# Record of mean nearest-neighbour distance, band gap and density for crystals with the half-Heusler structure

Below: mean nearest-neighbour distance, band gap and density for 8 crystals with the half-Heusler structure, as calculated with r2SCAN in the unnamed plane-wave code.

```
crystal  mean nearest-neighbour distance (Å)  band gap (eV)  density (g/cm³)
AlGaPt                                  2.56           0.00              9.4
MgNiSb                                  2.61           0.00              6.2
HoNiSb                                  2.74           0.00              9.0
YNiSb                                   2.74           0.40              7.1
HfNiGe                                  2.52           0.71             10.4
TiNiGe                                  2.43           0.75              6.7
ZrNiGe                                  2.54           0.81              7.4
LiCuS                                   2.39           1.37              4.0
```

The table showed a tendency for the band gap to be smaller in crystals whose mean nearest-neighbour distance was larger. YNiSb and AlGaPt were one exception. Although YNiSb had the larger mean nearest-neighbour distance (2.74 Å, against 2.56 Å for AlGaPt), its band gap of 0.40 eV was larger than the 0.00 eV of AlGaPt. The series TiNiGe 0.75 eV, ZrNiGe 0.81 eV, HfNiGe 0.71 eV showed no steady rise or fall of the band gap down the group.